Calculated with PBEsol in GPAW 26.7.0, the formation energy and band gap of 8 crystals of space group Cmm2 are collected in the table below.

| crystal | formation energy (eV/atom) | band gap (eV) |
|---|---|---|
| Cu5Ir3 | 0.1087 | 0.00 |
| Al5Cu4Ir3 | -0.1452 | 0.00 |
| SiGeSn2S8 | -0.2328 | 0.00 |
| Mg3ZnSe2S2 | -1.1568 | 2.29 |
| YScAg2S4 | -1.3196 | 0.98 |
| ZrWGe2O8 | -2.1410 | 0.00 |
| ZrTi2Pb3O9 | -2.4228 | 2.03 |
| ZrHfTi2O8 | -3.2698 | 2.34 |

Formation energy and band gap tend to move in opposite directions here, with some exceptions. One exception: Mg3ZnSe2S2 has the higher formation energy (-1.1568 eV/atom against -2.1410 eV/atom for ZrWGe2O8), yet its band gap (2.29 eV) is larger than that of ZrWGe2O8 (0.00 eV).

For band gaps, PBEsol usually underestimates the measured values.